For 19 crystals that contain indium, minimum direct gap and density were computed at the r2SCAN level using the unnamed plane-wave code and are summarized in the table.

| crystal | structure | minimum direct gap (eV) | density (g/cm³) |
|---|---|---|---|
| Al5InP6 | C222 | 1.979 | 2.828 |
| AlInAsP | R3m | 1.302 | 4.238 |
| Al3Ga2InAs6 | P3m1 | 0.819 | 4.576 |
| GaIn6P7 | R3m | 0.854 | 4.632 |
| ScAl2InO6 | P2_1/c | 2.784 | 4.720 |
| Ga3InSbP3 | Pmm2 | 0.509 | 4.753 |
| In5As2P3 | Cm | 0.611 | 5.059 |
| In5As2P3 | Imm2 | 0.568 | 5.059 |
| Al2GaInN4 | P-4m2 | 2.187 | 5.176 |
| In4Te5O | Cm | 1.057 | 5.176 |
| Al2GaInN4 | P-6m2 | 2.146 | 5.282 |
| In4As3P | P-43m | 0.305 | 5.344 |
| InAgGeSe4 | I-4 | 1.358 | 5.430 |
| YSc2In2N5 | Immm | 1.572 | 6.324 |
| GaInCu2O4 | P-3m1 | 1.500 | 6.357 |
| InAlN2 | P4/nmm | 2.396 | 6.604 |
| In2O3 | R3m | 1.515 | 6.868 |
| YInN2 | P4/nmm | 1.212 | 7.022 |
| AlIn2N3 | Immm | 1.747 | 7.345 |

Minimum direct gap and density show no systematic correlation here. The density of AlIn2N3, 7.345 g/cm³, is the maximum of the set. The minimum, 2.828 g/cm³, belongs to Al5InP6. For the subset of 7 crystals that contain phosphorus, the mean density is 4.559 g/cm³. For the remaining crystals it is 5.907 g/cm³.

Whether each of these crystals can be made is not addressed by calculations of this kind, and some exist only in computation.